For 12 films that contain copper, the mean nearest-neighbour distance and surface energy given below were calculated with SevenNet-0 using SevenNet.

| crystal | crystal structure | film | mean nearest-neighbour distance (Å) | surface energy (J/m²) |
|---|---|---|---|---|
| GaCuS2(11-20) | P3m1 | 7.5 Å | 2.25 | 0.227 |
| LaCuSeO(100) | P4/nmm | 8.1 Å | 2.35 | 0.627 |
| NiCu(11-20) | WC type | 4.9 Å | 2.39 | 1.741 |
| CoNiCu2(100) | I-4m2 | 3.5 Å | 2.46 | 1.780 |
| AlCu4(10-11) | R-3m | 6.8 Å | 2.48 | 1.279 |
| Al5Ni2Cu3(110) | P4/mmm | 6.2 Å | 2.49 | 1.042 |
| CuSe(10-10) | NiAs type | 6.7 Å | 2.51 | 0.247 |
| Cu3AgPt(11-20) | R3m | 5.5 Å | 2.52 | 1.385 |
| LaCu2Ge2(100) | I4/mmm | 4.2 Å | 2.57 | 0.983 |
| Al2CuAg(11-20) | R3m | 7.2 Å | 2.57 | 0.930 |
| CuSn(10-10) | NiAs type | 14.6 Å | 2.60 | 0.526 |
| ZrCdCu2(110) | Heusler | 4.5 Å | 2.77 | 1.244 |

The table shows no clear relation between mean nearest-neighbour distance and surface energy. Crystals that contain nickel, 3 in number, average a surface energy of 1.521 J/m², the others 0.828 J/m².